## Calculated lattice parameter a and density for crystals of the CsCl type

For 10 crystals of the CsCl type, the lattice parameter a and density were computed at the PET-MAD-S 1.6 level in UPET 0.3.1 and are listed here. Unlike the other columns, the mean atomic mass followed directly from the formula.

```
crystal,a (Å),density (g/cm³),mean atomic mass (u)
PbBi,3.9822,10.9,208
TlBi,3.9517,11.1,207
HfCu,3.2199,12.0,121
NaPb,3.7936,7.0,115
SrLa,4.3802,4.5,113
InPd,3.2745,10.5,111
ZrAg,3.4409,8.1,100
VRu,2.9912,9.4,76
ZnCu,2.9176,8.6,64
VCr,2.9054,7.0,51
```

The lattice parameter a ranged from 2.9054 Å for VCr to 4.3802 Å for SrLa. On the whole, the mean atomic mass tended to be higher where the lattice parameter a was larger. SrLa and TlBi went against the tendency. The lattice parameter a was larger for SrLa (4.3802 Å) than for TlBi (3.9517 Å), while the mean atomic mass of SrLa (113 u) was lower than that of TlBi (207 u).